The table gives calculated band gaps for 9 crystals that contain fluorine. The calculations were done in Elk 10.4.9 at the LDA level. The geometries were relaxed first, using PBE, and then kept fixed for these calculations. Only the mean atomic mass is not a calculated result here. It follows from the formula alone.

```
crystal           band gap (eV)  mean atomic mass (u)
CaF2 (fluorite)           6.742                 26.02
MgF2 (fluorite)           5.884                 20.77
Sr3CdF8 (Pm-3m)           4.456                 43.94
CsAgF2 (R-3m)             1.711                 69.69
Ag2F (CdI2 type)          0.000                 78.25
CsCuF2 (R-3m)             0.332                 58.61
CdF2 (P4_2/mnm)           2.606                 50.14
YF3 (ReO3 type)           6.981                 36.48
BaF2 (fluorite)           6.277                 58.44
```

The band gap ranges from 0.000 eV for Ag2F up to 6.981 eV for YF3. Most of the time, the crystals whose mean atomic mass is higher are the ones whose band gap is smaller.

One case that goes against this is YF3 compared with MgF2. With a mean atomic mass of 36.48 u against 20.77 u, YF3 has the higher mean atomic mass, but its band gap of 6.981 eV is larger than the 5.884 eV of MgF2. Although CsCuF2 and BaF2 are very close in mean atomic mass, at 58.61 u and 58.44 u, their band gaps of 0.332 eV and 6.277 eV are far apart. With LDA, calculated band gaps tend to come out smaller than the measured values.